### Crystals of space group P2: calculated effective electron mass and band gap

The table below lists the effective electron mass and band gap of 8 crystals of space group P2, all of which were calculated with PBE in CP2K. Structural relaxation had already been carried out with PBEsol before these values were calculated.

| crystal | electron mass (mₑ) | band gap (eV) |
|---|---|---|
| Sc2TaNbO8 | 1.944 | 3.69 |
| Y2TaNbO8 | 2.598 | 3.59 |
| WGePbO6 | 1.443 | 3.39 |
| ScTaNbAlO8 | 2.485 | 3.30 |
| SnSiO4 | 0.488 | 2.84 |
| MgHgW2O8 | 1.667 | 2.45 |
| SiSn3O8 | 0.203 | 1.52 |
| Zn2TeSe | 0.064 | 0.49 |

Of all the entries, Y2TaNbO8 shows the largest effective electron mass, namely 2.598 mₑ, and Zn2TeSe the smallest, namely 0.064 mₑ. Looking across the table, the band gap and the effective electron mass mostly move together, so that a larger band gap usually comes with a larger effective electron mass. This tendency does not hold everywhere. Sc2TaNbO8 has a larger band gap than Y2TaNbO8 (3.69 eV against 3.59 eV), yet its effective electron mass of 1.944 mₑ is smaller than the 2.598 mₑ of Y2TaNbO8.